**Current results on elastic constant C12 and shear modulus for crystals of space group P3m1**

This report covers 17 crystals of space group P3m1. For each of them I calculated the elastic constant C12 and shear modulus with PET-OMat-S in UPET 0.3.1, and the table gives the values.

\begin{tabular}{lrr}
\hline
crystal & C12 (GPa) & shear modulus (GPa) \\
\hline
Cd6Te3Se2S & 29 & 14 \\
In2SbAs & 32 & 20 \\
CaMg2AsP & 34 & 38 \\
AlGa5As6 & 35 & 39 \\
ScAlIn2As4 & 39 & 19 \\
ZnCdSeS & 39 & 21 \\
Zn6TeSe5 & 39 & 25 \\
AlGaIn2P4 & 45 & 37 \\
Al2In4P3N3 & 63 & 30 \\
Li3Cu5 & 68 & 24 \\
NiAuSn2 & 73 & 30 \\
Al3NiPd & 87 & 71 \\
GaB3P2N2 & 127 & 121 \\
CoNi2Cu2Rh & 130 & 79 \\
Co7Cu3 & 139 & 75 \\
NiPtSi & 157 & 56 \\
Ta3VN2 & 162 & 86 \\
\hline
\end{tabular}

As far as I can see, the elastic constant C12 tends to follow the shear modulus: where the shear modulus is higher, the elastic constant C12 is usually higher too. The trend fails for AlGa5As6 and Li3Cu5. AlGa5As6 leads in shear modulus, 39 GPa to 24 GPa, and yet its elastic constant C12 of 35 GPa is lower than the 68 GPa of Li3Cu5. I also found CaMg2AsP and ScAlIn2As4 to go against the trend. The shear modulus of CaMg2AsP is higher, at 38 GPa compared with 19 GPa for ScAlIn2As4, but its elastic constant C12 is lower, at 34 GPa against 39 GPa. For the 3 entries that contain nitrogen, I get a mean shear modulus of 79 GPa. The other crystals give a mean of 39 GPa.